Here we collect the mean nearest-neighbour distance and density of 14 crystals that contain arsenic. The values come from calculations with PBEsol, run in VASP. The mean atomic mass comes from the chemical formula, not from the calculations.

```
crystal            mean nearest-neighbour distance (Å)  density (g/cm³)  mean atomic mass (u)
Zn3Pt3As2 (Pmm2)                                2.6014           12.593                116.40
YTaGa2As2 (F222)                                2.7235            8.694                 93.19
FeSbAs (Pmn2_1)                                 2.4002            8.225                 84.18
LaRu4As12 (Im-3)                                2.4832            7.801                 84.84
Zr4GeAs7 (Pm)                                   2.7118            7.165                 80.17
AlIn4Sb4As (P4mm)                               2.8819            6.578                104.82
Cu3AsSe4 (Pmm2)                                 2.3728            5.689                 72.68
Ga5As2P2N (R3m)                                 2.2567            4.938                 57.44
ZnGeAsP (P-4)                                   2.3767            4.816                 60.98
K3Ag3As2 (R-3m)                                 2.8736            4.567                 73.84
Al5Ga3Sb4As4 (Pm)                               2.5234            4.524                 70.68
Al4B2As5N (P3m1)                                2.1707            3.906                 43.18
AlAsO4 (P3_121)                                 1.7065            3.304                 27.65
Al6SbAsP4 (Cm)                                  2.3972            3.017                 40.21
```

In this table, the density of Zn3Pt3As2 is the highest, at 12.593 g/cm³. That of Al6SbAsP4 is the lowest, at 3.017 g/cm³. In most cases, a higher mean atomic mass comes with a higher density. AlIn4Sb4As and FeSbAs go against this trend. AlIn4Sb4As has the higher mean atomic mass of the two, 104.82 u against 84.18 u. Yet its density is lower: 6.578 g/cm³ against 8.225 g/cm³. The volume per atom of AlIn4Sb4As is 26.461 Å³, against 16.994 Å³ for FeSbAs. This explains why AlIn4Sb4As is the less dense of the two, even with its heavier atoms. The 5 crystals that contain aluminium have a mean density of 4.266 g/cm³. The others have a mean of 7.165 g/cm³.